For 8 crystals that contain chromium, the band gap and maximum atomic spin moment were calculated with LDA in CP2K 2026.2, and the results are collected in the table. All structures used here had previously been relaxed with rVV10.

| crystal | structure | band gap (eV) | max. spin moment of an atom (μB) |
|---|---|---|---|
| CrCl3 | P3_212 | 1.40 | 3.15 |
| CrTe2 | P-3m1 | 0.00 | 3.17 |
| CrTe2 | CdI2 type | 0.00 | 3.18 |
| CrCl3 | R-3 | 1.35 | 3.16 |
| CrAlCl2O2 | Pmm2 | 0.79 | 3.06 |
| CrCoTe2 | P-4m2 | 0.00 | 0.00 |
| CrI3 | R-3 | 0.81 | 3.43 |
| CrBr3 | R-3 | 1.08 | 3.27 |

The series CrCl3 (R-3) 1.35 eV, CrBr3 1.08 eV, CrI3 0.81 eV differs only in one element, taken from successive rows of the same group. The band gap falls with each step. Knowing the band gap of a crystal in this table says little about its maximum atomic spin moment. The 3 crystals that contain tellurium have a mean band gap of 0.00 eV, compared with 1.09 eV for the others.